For 11 crystals of space group P-3m1, the table lists mean nearest-neighbour distance, transverse speed of sound, shear modulus and density as calculated at the PET-OMAD-S level in UPET.

```
crystal   mean nearest-neighbour distance (Å)  transverse speed of sound (km/s)  shear modulus (GPa)  density (g/cm³)
SrMg2As2                                 2.77                             3.024                 35.4              3.9
Cs3BrCl2                                 3.54                             1.480                  9.5              4.3
Y3Mg2In                                  3.19                             2.115                 20.5              4.6
Y3Mg2Sn                                  3.15                             2.272                 24.1              4.7
Ca3TlCd2                                 3.27                             1.953                 21.4              5.6
Sn3Te2S                                  3.01                             1.917                 23.1              6.3
HfTiVN3                                  2.12                             3.968                143.4              9.1
Ta2Nb4C3                                 2.18                             2.732                 77.1             10.3
ZrTaC2                                   2.26                             4.018                168.9             10.5
Al3CoIr2                                 2.51                             2.965                 99.9             11.4
Hf2AlRu3                                 2.67                             2.818                 98.3             12.4
```

- Where the transverse speed of sound is higher, the shear modulus tends to be higher too.
- SrMg2As2 and Hf2AlRu3 go against this: SrMg2As2 has the higher transverse speed of sound of the two (3.024 km/s against 2.818 km/s), yet its shear modulus is lower (35.4 GPa against 98.3 GPa).
- There is a further exception in my results. For Y3Mg2In I obtain a transverse speed of sound of 2.115 km/s and a shear modulus of 20.5 GPa, whereas for Sn3Te2S the values are 1.917 km/s and 23.1 GPa. So Y3Mg2In has the higher transverse speed of sound, yet its shear modulus is lower than that of Sn3Te2S.
- With transverse speed of sound values of 3.024 km/s and 2.965 km/s, SrMg2As2 and Al3CoIr2 are almost equal in this respect, yet their shear modulus differs clearly: 35.4 GPa against 99.9 GPa.
- The transverse speed of sound is highest for ZrTaC2 and lowest for Cs3BrCl2.